The table below gives the Young's modulus and lattice parameter a of 17 crystals of the Cu3Au type, all calculated with PBE in the unnamed plane-wave code.

```
crystal  Young's modulus (GPa)  a (Å)
TaCo3                      356   3.64
MnNi3                      239   3.57
Cu3Pt                      149   3.73
La3In                       47   5.08
Co3Au                      238   3.71
CoAu3                       49   4.05
YIn3                        66   4.65
InCd3                       13   4.58
MgPd3                      107   3.97
NbIr3                      502   3.92
LaPd3                      120   4.23
ScIn3                       57   4.54
FeCo3                      226   3.55
YAl3                       142   4.26
LaIn3                       71   4.80
InAg3                       57   4.24
LuGa3                       95   4.21
```

The Young's modulus is highest for NbIr3 and lowest for InCd3, the two values being 502 GPa and 13 GPa. As a rule, though not without exceptions, the crystals whose Young's modulus is higher have the smaller lattice parameter a.

One exception is NbIr3: its Young's modulus of 502 GPa is higher than the 226 GPa of FeCo3, but its lattice parameter a, 3.92 Å, is larger than that of FeCo3, 3.55 Å. Among the entries, 6 crystals contain indium. Their mean Young's modulus is 52 GPa, while that of the others is 202 GPa. In the series ScIn3 57 GPa, YIn3 66 GPa, LaIn3 71 GPa, only one element changes, moving down a group, and the Young's modulus rises at each step.